**Calculated electron affinity and band gap of films with (001) faces**

The table lists electron affinity and band gap for 9 films with (001) faces. All values were calculated with LAK in VASP. The crystal structures were relaxed beforehand with r2SCAN.

```
crystal	crystal structure	film	electron affinity (eV)	band gap (eV)
Al4GeO8(001)	C2/m	15.2 Å	3.965	2.938
NbInO4(001)	P2/c	10.3 Å	3.847	3.229
Ge(001)	diamond	8.5 Å, H-capped	3.087	1.880
CaMoO4(001)	I4_1/a	11.3 Å	3.954	3.798
BaGeO3(001)	P2_12_12_1	12.8 Å	1.393	4.082
Si(001)	Ia-3	13.3 Å, H-capped	3.916	0.557
Li4HN(001)	I4_1/a	7.4 Å	1.540	0.930
YN(001)	rock salt	14.6 Å	2.707	0.759
PbS(001)	rock salt	5.9 Å	2.430	2.207
```

We find no clear trend of the electron affinity with the band gap in this set. Of all crystals listed, Al4GeO8(001) has the largest electron affinity (3.965 eV) and BaGeO3(001) the smallest (1.393 eV).